**Computed values of Fermi velocity and volume per atom in crystals of two elements**

Each row of the table is one of 20 crystals of two elements. The columns hold Fermi velocity and volume per atom. These were obtained from calculations with PBEsol in VASP.

| crystal | structure | mean Fermi velocity (×10⁵ m/s) | volume per atom (Å³) |
|---|---|---|---|
| NiAs2 | fluorite | 5.519 | 16.11 |
| AlNi3 | Fm-3m | 3.118 | 10.95 |
| CoF3 | ReO3 type | 2.095 | 13.09 |
| NiCu | P-3m1 | 2.613 | 10.84 |
| WB | Cmcm | 6.658 | 10.28 |
| HfTi | R-3m | 3.807 | 19.16 |
| GdS | zinc blende | 1.323 | 29.06 |
| TiGe3 | I4/mmm | 4.593 | 16.52 |
| NaIn | Fd-3m | 7.469 | 24.41 |
| In3Au | I4/mmm | 12.630 | 22.43 |
| AuBi | P4/mmm | 11.153 | 22.95 |
| CuAg | C2/m | 9.924 | 14.05 |
| Cu3Ge | I4/mmm | 8.482 | 12.26 |
| InHg | R-3m | 12.759 | 24.61 |
| ErGa3 | Cu3Au type | 1.365 | 18.08 |
| LaSc | P4/mmm | 3.933 | 28.66 |
| DyP | rock salt | 0.362 | 21.70 |
| InW3 | Fm-3m | 4.036 | 16.63 |
| TaGe | I4_1md | 2.372 | 17.51 |
| GaSb | I-4m2 | 12.240 | 22.82 |

- In this table, the Fermi velocity and the volume per atom show no clear relation.
- Of all crystals in the table, GdS has the largest volume per atom, with 29.06 Å³. WB has the smallest, with 10.28 Å³.
- Consider the 3 crystals that contain copper. Their volume per atom averages 12.38 Å³. The remaining crystals average 19.70 Å³.